# Computed band gaps, crystals of three elements

The table gives band gaps for 13 crystals of three elements, calculated with HSE06 in PySCF. The structures used here were relaxed in advance at the PBEsol level. Mean atomic mass is taken from the formula rather than calculated.

| crystal | band gap (eV) | mean atomic mass (u) |
|---|---|---|
| SnPb3S4 (P4/mmm) | 0.2 | 109 |
| GeSnTe2 (Cm) | 0.2 | 112 |
| SnPbTe2 (R-3m) | 0.6 | 145 |
| TiNiSn (half-Heusler) | 0.7 | 75 |
| Al2SbAs (P3m1) | 0.9 | 63 |
| Ag4BrN (P-43m) | 1.2 | 88 |
| ZnCdSe2 (P6_3mc) | 1.4 | 84 |
| Li4BrN (P-43m) | 1.4 | 20 |
| ScAlAs2 (P-4m2) | 1.6 | 55 |
| ZnSiAs2 (I-42d) | 1.8 | 61 |
| AlCuSe2 (I-42d) | 1.9 | 62 |
| NbAg3S4 (P-43m) | 2.5 | 68 |
| HfSiO4 (Cmmm) | 3.4 | 45 |

Taking the 4 crystals that contain tin, the band gap averages 0.4 eV, against 1.8 eV for the remainder. On the whole, the mean atomic mass is lower where the band gap is larger. Not every pair follows the tendency. NbAg3S4 has a larger band gap than Li4BrN (2.5 eV and 1.4 eV), but its mean atomic mass is higher (68 u and 20 u). ZnCdSe2 is another exception. It has the larger band gap (1.4 eV against 0.9 eV for Al2SbAs), yet its mean atomic mass is higher, at 84 u against 63 u.